## Calculated electron affinity and ionisation energy of sheets that contain iodine

For 7 sheets that contain iodine I calculated the electron affinity and ionisation energy with LDA, using CP2K, and the following table sets out the results. The geometries used here come from an earlier relaxation with PBE+D3(BJ), which is a different method.

| crystal | form | electron affinity (eV) | ionisation energy (eV) |
|---|---|---|---|
| Y2GeI2 | 2 layers | 4.7 | 4.73 |
| NiI2 | single layer | 5.1 | 5.25 |
| CrI3 | 2 layers | 4.9 | 5.82 |
| NaGeI3 | 2 layers | 3.7 | 6.20 |
| MgCdI4 | 2 layers | 4.3 | 6.55 |
| PbI2 | single layer | 4.1 | 6.57 |
| CaMg2I6 | 2 layers | 3.3 | 6.80 |

The ionisation energy ranges from 4.73 eV for Y2GeI2 up to 6.80 eV for CaMg2I6. If I compare two crystals from the table, the one with the larger electron affinity more often than not has the lower ionisation energy. I would point to NiI2 and Y2GeI2 as a case that goes against this. Although NiI2 has the larger electron affinity (5.1 eV, compared with 4.7 eV), its ionisation energy (5.25 eV) is higher than that of Y2GeI2 (4.73 eV).